# Sheets that contain selenium, computed energy above the bulk and band gap

Below are energy above the bulk and band gap of 7 sheets that contain selenium. The values come from PBE+D3(BJ) calculations run in VASP.

| crystal | form | energy above the bulk (J/m²) | band gap (eV) |
|---|---|---|---|
| VAlTe2Se2 | 2 layers | 0.55 | 0.00 |
| VSnSe4 | single layer | 0.47 | 0.00 |
| HgSiSeC | single layer | 0.44 | 0.00 |
| PtSnTeSeS2 | single layer | 0.46 | 0.26 |
| PtSnSe3S | 2 layers | 0.51 | 0.71 |
| Mo3Se5S | 3 layers | 0.57 | 0.81 |
| Mo3TeSe4S | 2 layers | 0.57 | 0.98 |

In most pairs of crystals, the one with the larger band gap also has the higher energy above the bulk. PtSnTeSeS2 and VAlTe2Se2 break the pattern. Band gap: 0.26 eV for PtSnTeSeS2, 0.00 eV for VAlTe2Se2. Energy above the bulk: 0.46 J/m² for PtSnTeSeS2, 0.55 J/m² for VAlTe2Se2, so the energy above the bulk of PtSnTeSeS2 is lower. Averaged over the 4 crystals that contain sulfur, band gap is 0.69 eV. Over the remaining crystals it is 0.00 eV.